Calculated values of the Debye temperature and elastic constant C33 are reported here for 9 crystals of space group P4/mmm. All calculations were carried out in GPAW 26.7.0 at the r2SCAN level.

```
crystal  elastic Debye temperature (K)  C33 (GPa)
HfTaC2                          579.74      633.7
TaAl                            285.33      230.7
TiIn                            369.59      158.1
TiGa                            468.21      202.3
LiSb                            219.78       76.2
LiBi                            158.60       50.8
ZrAl                            426.15      155.3
CdHgS2                          231.25      111.0
TaNbSi2                         391.76      385.8
```

Of all entries, HfTaC2 has the highest Debye temperature, at 579.74 K, while LiBi has the lowest, at 158.60 K. A tendency is seen for the elastic constant C33 to rise with the Debye temperature: a higher Debye temperature mostly goes with a higher elastic constant C33. This tendency is not followed by ZrAl and TaAl. Although ZrAl has the higher Debye temperature (426.15 K, compared with 285.33 K for TaAl), its elastic constant C33 of 155.3 GPa is lower than the 230.7 GPa of TaAl. TiGa and TaNbSi2 also depart from the tendency. Although a higher Debye temperature is obtained for TiGa (468.21 K, compared with 391.76 K for TaNbSi2), its elastic constant C33 of 202.3 GPa is lower than the 385.8 GPa found for TaNbSi2.